The table lists band gap and ionisation energy for 17 films that contain silicon, calculated with PBE in VASP. All structures were relaxed with PBEsol before these calculations.

\begin{tabular}{lrrrr}
\hline
crystal & crystal structure & film & band gap (eV) & ionisation energy (eV) \\
\hline
SiGeO4(010) & Pmn2\_1 & 17.3 Å & 3.1 & 8.29 \\
SiO2(001) & P4\_12\_12 & 8.7 Å & 3.6 & 8.09 \\
Sc2Si2O7(110) & C2/m & 5.1 Å & 3.8 & 6.98 \\
ZnSiS3(010) & Cc & 16.7 Å & 1.8 & 5.99 \\
MgSiN2(110) & I-42d & 14.7 Å & 2.7 & 5.30 \\
ZnSiP2(11-20) & R3m & 7.5 Å & 0.5 & 5.30 \\
CdSiN2(11-20) & R3m & 4.7 Å & 0.6 & 5.13 \\
Si3GeC2(100) & C2 & 14.9 Å & 0.2 & 5.12 \\
Si3Ge2(110) & C2/m & 7.7 Å, H-capped & 1.5 & 4.82 \\
Y2HfSiO7(010) & Cm & 4.6 Å & 3.2 & 4.78 \\
Si2Ge(11-20) & P3m1 & 5.9 Å, H-capped & 1.5 & 4.76 \\
SiGeSn2(11-20) & R3m & 6.4 Å, H-capped & 1.2 & 4.64 \\
Si2GeC(11-20) & P3m1 & 6.9 Å & 0.2 & 4.58 \\
ZnSiN2(11-20) & R-3m & 7.1 Å & 0.2 & 4.52 \\
Si3Sn(010) & Fmm2 & 9.6 Å, H-capped & 0.8 & 4.52 \\
CaAl2Si2(11-20) & – & 8 Å, Ca at the surface & 0.4 & 3.88 \\
TiSiGeC(11-20) & P3m1 & 3.6 Å & 0.2 & 3.46 \\
\hline
\end{tabular}

Of all entries, SiGeO4(010) shows the highest ionisation energy (8.29 eV) and TiSiGeC(11-20) the lowest (3.46 eV). In most pairs of crystals, the one with the higher ionisation energy also has the larger band gap. Si3GeC2(100) and Si3Sn(010) go against this tendency. Si3GeC2(100) has the higher ionisation energy (5.12 eV against 4.52 eV), yet its band gap is smaller: 0.2 eV against 0.8 eV. Averaged over the 4 crystals that contain oxygen, ionisation energy is 7.04 eV. Over the remaining crystals it is 4.77 eV.